Effective electron mass, transverse speed of sound, bulk modulus and Young's modulus across crystals of four elements

Table below has 13 crystals of four elements. Columns: effective electron mass, transverse speed of sound, bulk modulus and Young's modulus. All values calculated with PBEsol in VASP 6.6.1.

```json
[
  {"crystal": "SiGeSn2O8", "structure": "Immm", "electron mass (mₑ)": 0.23, "transverse speed of sound (km/s)": 4.29, "bulk modulus (GPa)": 225, "Young's modulus (GPa)": 292},
  {"crystal": "BaSrTi2O6", "structure": "Fm-3m", "electron mass (mₑ)": 0.55, "transverse speed of sound (km/s)": 4.55, "bulk modulus (GPa)": 182, "Young's modulus (GPa)": 289},
  {"crystal": "ScZn2PN4", "structure": "I-4", "electron mass (mₑ)": 0.45, "transverse speed of sound (km/s)": 3.82, "bulk modulus (GPa)": 175, "Young's modulus (GPa)": 187},
  {"crystal": "YScIn2N4", "structure": "P3m1", "electron mass (mₑ)": 0.15, "transverse speed of sound (km/s)": 2.58, "bulk modulus (GPa)": 118, "Young's modulus (GPa)": 101},
  {"crystal": "BeGeAsP", "structure": "I2_12_12_1", "electron mass (mₑ)": 0.34, "transverse speed of sound (km/s)": 3.73, "bulk modulus (GPa)": 82, "Young's modulus (GPa)": 143},
  {"crystal": "MgZnHgS3", "structure": "P3m1", "electron mass (mₑ)": 0.13, "transverse speed of sound (km/s)": 2.03, "bulk modulus (GPa)": 64, "Young's modulus (GPa)": 54},
  {"crystal": "Zn2Cd3TeS4", "structure": "I-4m2", "electron mass (mₑ)": 0.10, "transverse speed of sound (km/s)": 1.94, "bulk modulus (GPa)": 62, "Young's modulus (GPa)": 51},
  {"crystal": "MgCd5Te4Se2", "structure": "P3m1", "electron mass (mₑ)": 0.07, "transverse speed of sound (km/s)": 1.57, "bulk modulus (GPa)": 43, "Young's modulus (GPa)": 36},
  {"crystal": "LiIn2AgTe4", "structure": "I-4", "electron mass (mₑ)": 0.10, "transverse speed of sound (km/s)": 1.50, "bulk modulus (GPa)": 33, "Young's modulus (GPa)": 33},
  {"crystal": "Cs2CdPbCl6", "structure": "Fm-3m", "electron mass (mₑ)": 0.33, "transverse speed of sound (km/s)": 1.65, "bulk modulus (GPa)": 30, "Young's modulus (GPa)": 30},
  {"crystal": "KMgHBr2", "structure": "Pmmm", "electron mass (mₑ)": 0.37, "transverse speed of sound (km/s)": 2.31, "bulk modulus (GPa)": 30, "Young's modulus (GPa)": 44},
  {"crystal": "K2Li2TeS", "structure": "Imma", "electron mass (mₑ)": 0.28, "transverse speed of sound (km/s)": 2.24, "bulk modulus (GPa)": 22, "Young's modulus (GPa)": 34},
  {"crystal": "CsRbTeSe4", "structure": "Cm", "electron mass (mₑ)": 0.40, "transverse speed of sound (km/s)": 1.38, "bulk modulus (GPa)": 16, "Young's modulus (GPa)": 23}
]
```

The bulk modulus of SiGeSn2O8 is the highest here, 225 GPa. That of CsRbTeSe4 is the lowest, 16 GPa. Trend: higher bulk modulus, higher Young's modulus. It holds for most rows, not all. LiIn2AgTe4 and KMgHBr2 go against this. Bulk modulus: 33 GPa for LiIn2AgTe4, 30 GPa for KMgHBr2. Young's modulus: 33 GPa for LiIn2AgTe4, 44 GPa for KMgHBr2. So LiIn2AgTe4 has the higher bulk modulus but the lower Young's modulus. The 5 crystals that contain tellurium average 35 GPa in bulk modulus. The others average 113 GPa.